**Comparison of crystals that contain copper by volume per atom, minimum direct gap and density**

Listed are 8 crystals that contain copper together with their volume per atom, minimum direct gap and density. The numbers come from calculations with r2SCAN, run in VASP. The mean atomic mass in the table is taken from the formula, not from the calculations.

\begin{tabular}{lrrrr}
\hline
crystal & mean atomic mass (u) & volume per atom (Å³) & minimum direct gap (eV) & density (g/cm³) \\
\hline
CuAuRe2O8 (I-4) & 63.41 & 13.086 & 0.774 & 8.05 \\
Cu3AgO2 (Cmce) & 55.08 & 14.210 & 0.703 & 6.44 \\
AlCuSeS (Cc) & 50.39 & 19.886 & 1.904 & 4.21 \\
K2CuSbBr6 (Fm-3m) & 74.29 & 31.635 & 1.644 & 3.90 \\
CuAgS (Pnma) & 67.83 & 17.775 & 0.687 & 6.34 \\
YCuO2 (R-3m) & 46.11 & 15.345 & 2.992 & 4.99 \\
Cu2PbS2 (I4/mmm) & 79.68 & 17.905 & 0.390 & 7.39 \\
In2CuAgTe2Se2 (C2) & 101.77 & 29.104 & 0.217 & 5.81 \\
\hline
\end{tabular}

- The minimum direct gap spans a range from 0.217 eV for In2CuAgTe2Se2 up to 2.992 eV for YCuO2, which mark the smallest and largest values in the set.
- Crystals with a larger minimum direct gap tend to have a lower mean atomic mass, though the trend has exceptions.
- There are exceptions, K2CuSbBr6 among them. Its minimum direct gap (1.644 eV) is larger than that of Cu3AgO2 (0.703 eV), while its mean atomic mass (74.29 u) is higher than that of Cu3AgO2 (55.08 u).